The values in this table come from HSE06@PBE calculations in GPAW and cover the ionisation energy, electron affinity and band gap of 6 films that contain carbon. A relaxation with LDA precedes these calculations and supplies the crystal structures.

| crystal | crystal structure | film | ionisation energy (eV) | electron affinity (eV) | band gap (eV) |
|---|---|---|---|---|---|
| Y3C2Br(11-20) | P-3m1 | 7.2 Å | 2.94 | 1.8 | 1.1 |
| HfSiC2(11-20) | P3m1 | 5.0 Å | 3.98 | 2.8 | 1.2 |
| SiC(10-10) | P6_3mc | 8.0 Å, H-capped | 5.65 | 1.9 | 3.8 |
| BaCO3(001) | Pnma | 4.4 Å | 5.87 | 0.8 | 5.1 |
| Al2CO(11-20) | P-6m2 | 6.9 Å | 5.88 | 2.5 | 3.4 |
| NaCNO(11-20) | R3m | 6.9 Å | 7.18 | 1.3 | 5.9 |

- A higher ionisation energy tends to go with a larger band gap in this table.
- The tendency does not hold between Al2CO(11-20) and SiC(10-10): the ionisation energy is 5.88 eV for Al2CO(11-20) and 5.65 eV for SiC(10-10), but the band gap is 3.4 eV for Al2CO(11-20) and 3.8 eV for SiC(10-10), so Al2CO(11-20) has the smaller band gap.
- Of all entries, NaCNO(11-20) reaches the largest band gap (5.9 eV), while Y3C2Br(11-20) shows the smallest (1.1 eV).